The band gap and effective electron mass listed here for 7 crystals of space group P1 that contain oxygen are calculated values (mBJ, VASP). The calculations use structures relaxed previously with PBEsol. The mean atomic mass is given by the formula rather than calculated.

```
crystal      band gap (eV)  electron mass (mₑ)  mean atomic mass (u)
Si3GeSeN4O           4.538                0.75                    31
ZrSi2GeN4O2          4.325                1.61                    31
Si3GeP4SeO           1.274                0.37                    38
SiGeSn2O8            4.071                0.63                    39
WMo3O12              2.218                1.05                    41
SiGe2PbN4O2          2.747                0.65                    47
SiGe3As4O2           1.063                0.33                    58
```

Crystals with a larger effective electron mass tend to have a larger band gap. Not every pair fits. Although the effective electron mass of WMo3O12 is larger than that of SiGeSn2O8 (1.05 mₑ, 0.63 mₑ), its band gap, 2.218 eV, is smaller than the 4.071 eV of SiGeSn2O8. The largest effective electron mass belongs to ZrSi2GeN4O2, at 1.61 mₑ, and the smallest effective electron mass to SiGe3As4O2, at 0.33 mₑ. If the table is split, the 3 crystals that contain nitrogen come to a mean effective electron mass of 1.00 mₑ, the rest to 0.59 mₑ.